The formation energy and minimum direct gap of 15 crystals that contain molybdenum are listed in the table below. All values were calculated with r2SCAN+rVV10 in VASP 6.6.1.

```json
[
  {"crystal": "WMo3Te6S2", "structure": "Imm2", "formation energy (eV/atom)": -0.40, "minimum direct gap (eV)": 0.644},
  {"crystal": "WMo3Te5S3", "structure": "Cm", "formation energy (eV/atom)": -0.51, "minimum direct gap (eV)": 0.846},
  {"crystal": "MoTeSe", "structure": "Cm", "formation energy (eV/atom)": -0.51, "minimum direct gap (eV)": 0.918},
  {"crystal": "Mo4Te7Se", "structure": "Cm", "formation energy (eV/atom)": -0.35, "minimum direct gap (eV)": 0.986},
  {"crystal": "WMo3Te8", "structure": "Pmm2", "formation energy (eV/atom)": -0.25, "minimum direct gap (eV)": 0.995},
  {"crystal": "MoTe2", "structure": "P6_3/mmc", "formation energy (eV/atom)": -0.30, "minimum direct gap (eV)": 1.081},
  {"crystal": "Mo4Te4Se3S", "structure": "Cm", "formation energy (eV/atom)": -0.54, "minimum direct gap (eV)": 1.110},
  {"crystal": "MoTe2", "structure": "R3m", "formation energy (eV/atom)": -0.30, "minimum direct gap (eV)": 1.147},
  {"crystal": "W2Mo2TeSe7", "structure": "Cm", "formation energy (eV/atom)": -0.61, "minimum direct gap (eV)": 1.284},
  {"crystal": "W3MoO8", "structure": "P-6m2", "formation energy (eV/atom)": -2.09, "minimum direct gap (eV)": 1.365},
  {"crystal": "WMo3O8", "structure": "Pmm2", "formation energy (eV/atom)": -2.10, "minimum direct gap (eV)": 1.545},
  {"crystal": "MoSeS", "structure": "P-3m1", "formation energy (eV/atom)": -0.89, "minimum direct gap (eV)": 1.621},
  {"crystal": "MoCl6", "structure": "Im-3m", "formation energy (eV/atom)": -0.92, "minimum direct gap (eV)": 1.668},
  {"crystal": "CrMoO6", "structure": "Amm2", "formation energy (eV/atom)": -1.78, "minimum direct gap (eV)": 2.066},
  {"crystal": "ZnMoO4", "structure": "C2/c", "formation energy (eV/atom)": -2.02, "minimum direct gap (eV)": 3.196}
]
```

The highest formation energy in the table is found for WMo3Te8 (−0.25 eV/atom), and the lowest formation energy for WMo3O8 (−2.10 eV/atom). Crystals with a higher formation energy tend to have a smaller minimum direct gap. Counter to the trend, WMo3Te8 shows a minimum direct gap of 0.995 eV, which is larger than the 0.644 eV found for WMo3Te6S2, even though WMo3Te8 has the higher formation energy (−0.25 eV/atom against −0.40 eV/atom). In the comparison of MoTe2 (P6_3/mmc) with WMo3Te5S3, a similar deviation is observed. The higher formation energy is found for MoTe2 (P6_3/mmc), with −0.30 eV/atom against −0.51 eV/atom, while the minimum direct gap of MoTe2 (P6_3/mmc), 1.081 eV, is larger than the 0.846 eV calculated for WMo3Te5S3. The 4 crystals that contain oxygen have a mean formation energy of −2.00 eV/atom, compared with −0.51 eV/atom for the remaining crystals.